This table gives 6 crystals of four elements and their formation energy, volume per atom, density and electronic permittivity. All values come from PBEsol calculations run in VASP 6.6.1.

```json
[
  {"crystal": "HfTiSn2O6 (Amm2)", "formation energy (eV/atom)": -2.498, "volume per atom (Å³)": 13.30, "density (g/cm³)": 6.991, "electronic relative permittivity": 6.735},
  {"crystal": "ZrTiSn2O6 (R3m)", "formation energy (eV/atom)": -2.463, "volume per atom (Å³)": 13.36, "density (g/cm³)": 5.873, "electronic relative permittivity": 6.909},
  {"crystal": "KLaTi2O6 (Amm2)", "formation energy (eV/atom)": -3.186, "volume per atom (Å³)": 11.79, "density (g/cm³)": 5.207, "electronic relative permittivity": 6.424},
  {"crystal": "NbCu3Te3Se (R3m)", "formation energy (eV/atom)": -0.310, "volume per atom (Å³)": 24.40, "density (g/cm³)": 6.341, "electronic relative permittivity": 9.953},
  {"crystal": "TiNbNO3 (P2_1)", "formation energy (eV/atom)": -2.500, "volume per atom (Å³)": 10.11, "density (g/cm³)": 5.549, "electronic relative permittivity": 9.039},
  {"crystal": "BaC2S2N2 (C2/c)", "formation energy (eV/atom)": -0.492, "volume per atom (Å³)": 20.99, "density (g/cm³)": 2.865, "electronic relative permittivity": 3.464}
]
```

Most crystals with a larger volume per atom also show a higher formation energy. Compare KLaTi2O6 and TiNbNO3. The volume per atom is 11.79 Å³ for KLaTi2O6 and 10.11 Å³ for TiNbNO3. The formation energy is -3.186 eV/atom for KLaTi2O6 and -2.500 eV/atom for TiNbNO3. So KLaTi2O6 has the larger volume per atom but the lower formation energy. The lowest formation energy is found for KLaTi2O6, with -3.186 eV/atom. The highest is found for NbCu3Te3Se, with -0.310 eV/atom.